The table below lists the mean nearest-neighbour distance, density and longitudinal speed of sound of 11 crystals that contain selenium. All values were calculated with r2SCAN+rVV10 in the unnamed code.

```
crystal          structure  mean nearest-neighbour distance (Å)  density (g/cm³)  longitudinal speed of sound (km/s)
HgSe           zinc blende                                2.661              8.0                                 3.0
Pb3TeSeS              P3m1                                3.058              8.0                                 3.4
InAgSe2              I-42d                                2.608              5.7                                 3.5
Zn3Hg3TeSe3S2         P31m                                2.458              6.7                                 3.6
NaAgSe              P4/nmm                                2.836              5.5                                 3.6
In2CuAgSe4             I-4                                2.487              5.8                                 3.8
Zn2TeSe               P3m1                                2.494              5.5                                 4.1
TaSe2                 Pa-3                                2.602              8.8                                 4.4
CaPd5Se             P4/mmm                                2.626              9.2                                 4.5
GaCuSe2              P-4m2                                2.396              5.6                                 4.5
SrSeO3              P2_1/m                                1.882              4.8                                 4.7
```

Looking down the table, one sees that the longitudinal speed of sound mostly runs opposite to the mean nearest-neighbour distance: crystals with a larger mean nearest-neighbour distance usually have a lower longitudinal speed of sound. The trend does not hold for CaPd5Se and Zn3Hg3TeSe3S2. Although CaPd5Se has the larger mean nearest-neighbour distance of the two (2.626 Å against 2.458 Å), its longitudinal speed of sound is higher than that of Zn3Hg3TeSe3S2 (4.5 km/s against 3.6 km/s). HgSe and CaPd5Se have nearly the same mean nearest-neighbour distance (2.661 Å and 2.626 Å), but their longitudinal speed of sound differs clearly: 3.0 km/s for HgSe and 4.5 km/s for CaPd5Se.